We compute the density, elastic constant C33 and lattice parameter a of 13 crystals of space group I-42d that contain nitrogen with PBEsol, using Quantum ESPRESSO, and collect the results in the table.

| crystal | density (g/cm³) | C33 (GPa) | a (Å) |
|---|---|---|---|
| CuSbN2 | 6.73 | 202.2 | 4.70 |
| NaPN2 | 3.13 | 161.7 | 4.97 |
| InBN2 | 6.70 | 249.7 | 4.48 |
| CuPN2 | 5.38 | 358.9 | 4.41 |
| AgPN2 | 6.35 | 274.1 | 4.81 |
| MgSiN2 | 3.14 | 194.2 | 4.61 |
| LiPN2 | 2.94 | 203.0 | 4.53 |
| MgTiN2 | 3.36 | 183.5 | 4.69 |
| ZnGeN2 | 6.11 | 257.3 | 4.54 |
| BeGeN2 | 4.95 | 343.6 | 4.18 |
| TiZnN2 | 4.97 | 228.7 | 4.55 |
| ScInN2 | 5.28 | 176.8 | 4.89 |
| B2PN | 3.25 | 462.1 | 4.10 |

Where the elastic constant C33 is higher, the lattice parameter a is usually smaller. One exception involves AgPN2 and LiPN2. The elastic constant C33 of AgPN2 is higher (274.1 GPa against 203.0 GPa), but its lattice parameter a is larger (4.81 Å against 4.53 Å). B2PN shows the highest elastic constant C33 in the table (462.1 GPa), while NaPN2 shows the lowest (161.7 GPa).